# Computed band gap, ionisation energy and electron affinity in films with (11-20) faces

The table below lists the band gap, ionisation energy and electron affinity of 10 films with (11-20) faces. I calculated all values with PBE in SIESTA. Before these calculations, I relaxed the crystal structures with a different method, PBEsol.

```
crystal          crystal structure              film  band gap (eV)  ionisation energy (eV)  electron affinity (eV)
AlGaO3(11-20)                  R-3             7.3 Å            2.3                    6.98                     4.6
ZnHgSe2(11-20)                P3m1             8.3 Å            1.5                    5.67                     4.1
InAlN2(11-20)                 P3m1             8.3 Å            1.1                    5.16                     4.1
Si2Ge3Sn(11-20)               P3m1   6.1 Å, H-capped            1.6                    4.63                     3.0
SiGe2Sn(11-20)                 R3m   6.2 Å, H-capped            1.4                    4.61                     3.2
Ge(11-20)                 P6_3/mmc  10.0 Å, H-capped            1.3                    4.41                     3.1
GeSn2C(11-20)                  R3m             7.8 Å            0.2                    4.11                     4.0
TiSiC2(11-20)                  R3m             7.9 Å            0.7                    3.94                     3.3
NaS(11-20)                P6_3/mmc            11.1 Å            1.2                    3.91                     2.7
ZrSiC2(11-20)                  R3m             6.6 Å            0.7                    3.26                     2.5
```

Of all entries, AlGaO3(11-20) has the largest band gap, at 2.3 eV, and GeSn2C(11-20) the smallest, at 0.2 eV. On the whole, ionisation energy rises with band gap in this table, though not in every case. Compare SiGe2Sn(11-20) with InAlN2(11-20): with band gap values of 1.4 eV and 1.1 eV, the band gap of SiGe2Sn(11-20) is larger. Its ionisation energy, however, is lower, at 4.61 eV against 5.16 eV. Another pair that breaks the pattern is NaS(11-20) and GeSn2C(11-20). Of the two, NaS(11-20) has the larger band gap (1.2 eV against 0.2 eV), but its ionisation energy of 3.91 eV is lower than the 4.11 eV found for GeSn2C(11-20). Among the 3 crystals that contain carbon, the band gap averages 0.5 eV. The remaining crystals average 1.5 eV.